Calculated band gaps of crystals of space group Cm that contain arsenic

Calculations with PBEsol, carried out in Quantum ESPRESSO 7.5, provided the band gaps of the 9 crystals of space group Cm that contain arsenic given in the table. The column for the mean atomic mass contains no calculated results, since this quantity is determined by the formula.

```
crystal	mean atomic mass (u)	band gap (eV)
Al7As3P4	38.40	1.308
AlGa2As3N6	39.60	1.060
Al5Sb2As3	60.32	1.003
B4Sb2AsP	49.08	0.578
Al5In3Sb4As2P2	73.64	0.440
AlIn4As5	86.09	0.000
AlIn5As6	87.55	0.000
Cd4Ge4As3P5	69.99	0.000
Nb4AsP3	67.43	0.000
```

When the crystals are divided according to whether they contain indium, the mean band gap is 0.147 eV for the 3 that do and 0.658 eV for those that do not. In general, a higher mean atomic mass is accompanied by a smaller band gap. An exception to this trend is Al5In3Sb4As2P2: its mean atomic mass is higher than that of Nb4AsP3 (73.64 u vs 67.43 u), yet its band gap is larger (0.440 eV vs 0.000 eV).

Band gaps from PBEsol tend to be smaller than measured band gaps.